**Computed minimum direct gaps: crystals of space group R-3m**

LDA calculations in Quantum ESPRESSO 7.5 give the minimum direct gaps shown below for 8 crystals of space group R-3m. Prior to these runs, each structure was relaxed with PBE+D3(BJ). Only the mean atomic mass is not a calculated quantity, as it is set by the formula.

| crystal | mean atomic mass (u) | minimum direct gap (eV) |
|---|---|---|
| MgAl2Se2S2 | 42.9 | 2.068 |
| CdPtBr6 | 98.4 | 0.957 |
| HfBrN | 90.8 | 2.345 |
| CdPtF6 | 52.7 | 2.266 |
| CdBr2 | 90.7 | 2.595 |
| ZrBrN | 61.7 | 1.974 |
| MgAl2S4 | 29.5 | 1.967 |
| ZrIN | 77.4 | 1.688 |

Sorting by the mean atomic mass gives no clear trend in the minimum direct gap. The minimum direct gap spans from 0.957 eV for CdPtBr6 to 2.595 eV for CdBr2.